For 7 single layers that contain tellurium, the density of states near the Fermi level and maximum atomic spin moment listed here were calculated with PBEsol, using VASP.

```
crystal,DOS within 0.2 eV of the Fermi level (states/eV per atom),max. spin moment of an atom (μB)
MnPTe3,0.745,1.9
NiBiSbTe4,0.717,0.0
MnTe,0.675,1.6
MnFeTe2,0.616,2.1
VPtTe2Se2,0.535,0.9
ZrMnPTe2,0.506,1.8
CoBiSbTe4,0.446,0.8
```

Of the crystals listed, MnFeTe2 has the largest maximum atomic spin moment, 2.1 μB, and NiBiSbTe4 the smallest, 0.0 μB. Judging from this table, the density of states near the Fermi level says little about the maximum atomic spin moment. The 4 crystals that contain manganese have a mean maximum atomic spin moment of 1.9 μB, the others one of 0.6 μB.